Effective electron mass and longitudinal speed of sound of crystals that contain indium

Calculated effective electron mass and longitudinal speed of sound are tabulated for 7 crystals that contain indium. Calculations were done with PBEsol in Quantum ESPRESSO.

| crystal | electron mass (mₑ) | longitudinal speed of sound (km/s) |
|---|---|---|
| YAl2InO6 (P-3m1) | 0.40 | 7.69 |
| LiInO2 (I4_1/amd) | 0.29 | 5.51 |
| Sc3In2N5 (I4/mmm) | 0.29 | 7.70 |
| ScAl2InN4 (I-4) | 0.31 | 7.65 |
| YScIn2N4 (R-3m) | 0.37 | 6.72 |
| YSc2InN4 (P2/m) | 0.27 | 7.78 |
| Y2ScInN4 (P2/m) | 0.26 | 7.23 |

No consistent trend links the effective electron mass to the longitudinal speed of sound across these crystals.